### Films that contain strontium: band gap, work function and surface energy

Table entries give the band gap, work function and surface energy for 9 films that contain strontium. These values come from PBE calculations carried out in CP2K.

| crystal | crystal structure | film | band gap (eV) | work function (eV) | surface energy (J/m²) |
|---|---|---|---|---|---|
| Sr3Hg2(100) | P4/mbm | 9.1 Å | 0.00 | 2.7 | 0.49 |
| SrAuSi3(100) | I4mm | 6.7 Å | 0.00 | 4.0 | 0.76 |
| SrRuO3(001) | Pnma | 5.5 Å | 0.00 | 4.3 | 0.96 |
| Sr2PdO3(100) | Immm | 7.2 Å | 0.00 | 2.4 | 1.10 |
| BaSrPt2Sb6(110) | Amm2 | 8.0 Å | 0.00 | 3.8 | 0.30 |
| SrNi2Ge2(100) | I4/mmm | 4.2 Å | 0.00 | 3.6 | 0.96 |
| SrMg(110) | CsCl type | 17.8 Å | 0.00 | 2.7 | 0.49 |
| SrPb(010) | Cmcm | 6.2 Å | 0.00 | 2.2 | 0.32 |
| SrSc2HfGe2(100) | I4mm | 6.3 Å | 0.00 | 3.3 | 0.98 |

The surface energy ranges from 0.30 J/m² for BaSrPt2Sb6(110) to 1.10 J/m² for Sr2PdO3(100). The work function does not follow the surface energy in any evident way.